Computed work function and density of states near the Fermi level of single layers

What follows is a table of 10 single layers with their work function and density of states near the Fermi level. None of the values is measured. All were calculated at the LDA level using GPAW. The geometry of each crystal comes from an earlier relaxation with PBEsol.

```
crystal	work function (eV)	DOS within 0.2 eV of the Fermi level (states/eV per atom)
TiSnSe2S2	6.0	0.162
ZrHfSn2Te8	5.4	0.353
NbSeS	6.0	0.782
HfMoSe4	5.9	0.536
NbTeSe	4.9	0.700
WSnSe2S2	5.5	0.324
VSnSe2S2	5.8	0.448
ZrHfSn2Se8	6.0	0.233
TiSeS	5.7	0.244
ZrSnTe4	5.3	0.341
```

If we separate out the 3 crystals that contain tellurium, their mean work function is 5.2 eV, against 5.8 eV for the rest. In this set, the density of states near the Fermi level does not follow the work function in any recognisable way.